Summary of maximum atomic spin moment and maximum shift of a host atom for point defects in crystals that contain phosphorus

Below are the maximum atomic spin moment and maximum shift of a host atom of 9 point defects in crystals that contain phosphorus, as calculated using PBEsol in the unnamed code.

```
crystal   crystal structure                                                                     defect  max. spin moment of an atom (μB)  max. shift of a host atom (Å)
AlGaPN                  R3m                                                P vacancy, cell of 27 atoms                               0.1                           0.34
Al5As2P3              I-4m2                                               As vacancy, cell of 49 atoms                               0.0                           0.41
RuP4                    P-1                           Ru-on-P antisite (site 1 of 6), cell of 30 atoms                               0.4                           0.27
MnNiP                 P-62m                        P vacancy (next to 3 Mn and 6 Ni), cell of 26 atoms                               3.0                           0.10
Al4As3P                Amm2                                           P interstitial, cell of 65 atoms                               0.1                           1.12
AlPO4                   I-4  Al-on-P antisite, −1% biaxial strain in the (001) plane, cell of 30 atoms                               0.4                           0.28
Mg2VGaP4                I-4                           V-on-Mg antisite (site 1 of 2), cell of 32 atoms                               1.4                           0.23
Fe3P                    I-4                 P-on-Fe antisite (next to 12 Fe and 2 P), cell of 32 atoms                               2.1                           0.18
FeP                    Pnma                                               Fe vacancy, cell of 31 atoms                               0.6                           0.09
```

A larger maximum atomic spin moment tends to go with a smaller maximum shift of a host atom, although not in every case. This does not hold for every pair. The P-on-Fe antisite in Fe3P has the larger maximum atomic spin moment (2.1 μB against 0.6 μB for the Fe vacancy in FeP), yet its maximum shift of a host atom is larger: 0.18 Å against 0.09 Å. For maximum shift of a host atom, the extremes are the P interstitial in Al4As3P at 1.12 Å and the Fe vacancy in FeP at 0.09 Å, the former being the largest and the latter the smallest in the table.